Below are net spin moment per atom and band gap for 14 crystals that contain chromium. The values come from LDA calculations run in CP2K. These calculations used structures already relaxed with r2SCAN. The formula alone gives the mean atomic mass. It is not an output of the calculations.

| crystal | structure | net moment per atom (μB) | band gap (eV) | mean atomic mass (u) |
|---|---|---|---|---|
| Cr3NiSb4 | P-3m1 | 1.23 | 0.0 | 87.7 |
| Y3CrO6 | P-62m | 0.00 | 0.0 | 41.5 |
| Cr2NiO4 | spinel | 0.00 | 0.0 | 32.4 |
| TiCrCuS4 | Imma | 0.42 | 0.0 | 41.7 |
| Cr3NiBi4 | P-3m1 | 1.32 | 0.0 | 131.3 |
| Ti2CrN3 | P-3m1 | 0.40 | 0.0 | 31.6 |
| Cr3NiAs4 | P-3m1 | 1.03 | 0.0 | 64.3 |
| CrCuS2 | R3m | 0.75 | 0.2 | 44.9 |
| NaCrSe2 | R-3m | 0.75 | 0.6 | 58.2 |
| ZnCr2O4 | spinel | 0.86 | 0.8 | 33.3 |
| CsCrS2 | R-3m | 0.75 | 0.9 | 62.3 |
| KCrS2 | R-3m | 0.75 | 1.0 | 38.8 |
| MgCr2O4 | I4_1/amd | 0.00 | 1.2 | 27.5 |
| Na3CrCl6 | P-31c | 0.30 | 1.7 | 33.4 |

Net spin moment per atom and mean atomic mass tend to rise together. A larger net spin moment per atom usually comes with a higher mean atomic mass. The tendency does not always hold. For ZnCr2O4, the net spin moment per atom is larger than for TiCrCuS4 (0.86 μB against 0.42 μB), and still its mean atomic mass is lower (33.3 u against 41.7 u).